I calculated the minimum direct gaps of 9 crystals that contain indium with r2SCAN+rVV10 in VASP. The results are in the table. The structures used here were relaxed beforehand with PBE. The mean atomic mass is not an output of the calculations but is fixed by the formula.

<table>
<tr><th>crystal</th><th>mean atomic mass (u)</th><th>minimum direct gap (eV)</th></tr>
<tr><td>Al2GaInSb4 (P-4m2)</td><td>90.69</td><td>0.68</td></tr>
<tr><td>GaInCdO4 (R3m)</td><td>51.56</td><td>0.99</td></tr>
<tr><td>Al8GaInSb10 (Cm)</td><td>80.90</td><td>1.11</td></tr>
<tr><td>AlGa3InN5 (R3m)</td><td>42.10</td><td>1.11</td></tr>
<tr><td>AlInCu2O4 (P2/m)</td><td>41.61</td><td>1.33</td></tr>
<tr><td>AlGaInN3 (Cm)</td><td>42.26</td><td>1.53</td></tr>
<tr><td>Sc2InN3 (Immm)</td><td>41.13</td><td>2.04</td></tr>
<tr><td>Al3Ga2InN6 (Cm)</td><td>34.94</td><td>2.38</td></tr>
<tr><td>ScAl6InN8 (R-3m)</td><td>27.11</td><td>2.64</td></tr>
</table>

ScAl6InN8 has the largest minimum direct gap in the table (2.64 eV). The smallest minimum direct gap belongs to Al2GaInSb4 (0.68 eV). There is a tendency for the minimum direct gap to be smaller in crystals whose mean atomic mass is higher. Compare Al8GaInSb10 with GaInCdO4: mean atomic mass 80.90 u against 51.56 u, minimum direct gap 1.11 eV against 0.99 eV. The mean atomic mass of Al8GaInSb10 is higher, and still its minimum direct gap is larger. Of the crystals, 5 contain nitrogen. Their mean minimum direct gap is 1.94 eV, that of the others 1.03 eV.